# The distance to the site's neighbours, change in volume per atom and substitution energy of boron-doped crystals

What follows is a table of 6 boron-doped crystals together with their distance to the site's neighbours, change in volume per atom and substitution energy. The values are not measured but calculated, using r2SCAN as implemented in the unnamed plane-wave code.

| crystal | crystal structure | defect | mean distance to neighbours (Å) | change in volume (%) | substitution energy (eV) |
|---|---|---|---|---|---|
| Hf3TiN4 | C2/m | B-doped, cell of 48 atoms | 2.21 | 0.784 | 2.105 |
| Cu2ZnSnSe4 | I-42m | B-doped, cell of 32 atoms | 2.13 | −4.715 | 1.390 |
| Zr2Al4C5 | R-3m | B-doped, cell of 33 atoms | 2.08 | 1.378 | 2.493 |
| Si3Ge3SnC | Pmm2 | B-doped, cell of 32 atoms | 2.11 | 0.756 | −1.062 |
| NbN | NiAs type | B-doped, cell of 36 atoms | 2.22 | 0.650 | 1.974 |
| Ta2CN | Cmc2_1 | B-doped, cell of 32 atoms | 2.27 | 1.169 | 3.692 |

Of the crystals listed, B-doped Ta2CN has the highest substitution energy, 3.692 eV, and B-doped Si3Ge3SnC the lowest, at −1.062 eV. Comparing the change in volume per atom with the substitution energy, one finds that the two mostly rise together, a larger change in volume per atom going with a higher substitution energy in most of the table. A departure from this tendency is seen for B-doped Zr2Al4C5 and B-doped Ta2CN. Of the two, B-doped Zr2Al4C5 has the larger change in volume per atom, 1.378 % compared with 1.169 %, whereas its substitution energy, 2.493 eV, is lower than the 3.692 eV of B-doped Ta2CN. A mean substitution energy of 2.590 eV is found for the 3 crystals that contain nitrogen, and of 0.940 eV for the rest. Only neutral defects are treated, and each energy is for atoms exchanged with the pure elements.